## A comparison of formation energy, density, mean nearest-neighbour distance and maximum atomic spin moment in crystals of three elements

Listed below are the formation energy, density, mean nearest-neighbour distance and maximum atomic spin moment of 6 crystals of three elements, as obtained from calculations at the r2SCAN level with the unnamed plane-wave code.

```
crystal  structure  formation energy (eV/atom)  density (g/cm³)  mean nearest-neighbour distance (Å)  max. spin moment of an atom (μB)
TmInCu2    Heusler                       -0.23              9.7                                 2.84                              1.65
CsVI3     P6_3/mmc                       -1.40              4.6                                 3.12                              2.68
CrBiO3         R3c                       -1.84              8.6                                 2.05                              2.51
Be3CoO4      I-42m                       -2.41              3.9                                 1.69                              2.35
Co3TeO6         R3                       -1.15              6.2                                 1.97                              2.55
MgFeF4        Cmmm                       -3.08              3.8                                 1.99                              3.44
```

The highest formation energy in the table belongs to TmInCu2, with -0.23 eV/atom. At the other end of the range lies MgFeF4, with -3.08 eV/atom. A positive relation between density and formation energy is apparent. Crystals whose density is higher generally have a higher formation energy, though not in every case. An exception is CrBiO3. Its density (8.6 g/cm³) is higher than that of CsVI3 (4.6 g/cm³), yet its formation energy, -1.84 eV/atom, is lower than the -1.40 eV/atom of CsVI3.